### Calculated maximum gap near the Fermi level and maximum atomic spin moment of point defects in crystals that contain fluorine

Calculations with HSE06@PBE in GPAW were carried out for 9 point defects in crystals that contain fluorine. The table gives the resulting maximum gap near the Fermi level and maximum atomic spin moment. The crystal structures were relaxed beforehand with PBEsol.

```
crystal     crystal structure                                                              defect  max. gap near the Fermi level (eV)  max. spin moment of an atom (μB)
PbBrF                  P4/nmm                                          Te-doped, cell of 24 atoms                               1.714                              0.30
MoF3                     R-3c                                           W-doped, cell of 32 atoms                               2.880                              2.35
NaLi4F5                I4/mmm                                          Cd-doped, cell of 50 atoms                               6.190                              0.24
TlPF6                    R-3m  Pb-doped, −1% biaxial strain in the (0001) plane, cell of 32 atoms                               4.998                              0.25
AlF3                     R-3c                                         F vacancy, cell of 31 atoms                               6.264                              0.10
LiNbF6                    R-3                                          Mo-doped, cell of 32 atoms                               4.446                              0.81
PbF2                     Immm                    12.5% O, +1.6% biaxial strain in the (110) plane                               3.068                              0.24
AlTlF4                 I4/mcm                                           O-doped, cell of 24 atoms                               3.114                              0.28
CsBe2BO3F2                R32                                   Cs interstitial, cell of 37 atoms                               5.022                              0.11
```

The maximum gap near the Fermi level ranges from 1.714 eV for Te-doped PbBrF to 6.264 eV for the F vacancy in AlF3. In most cases, a crystal with a larger maximum gap near the Fermi level has a smaller maximum atomic spin moment. Comparing Mo-doped LiNbF6 with PbF2 with 12.5% O gives a counterexample. The maximum gap near the Fermi level is larger for Mo-doped LiNbF6 (4.446 eV against 3.068 eV), while the maximum atomic spin moment is larger (0.81 μB against 0.24 μB).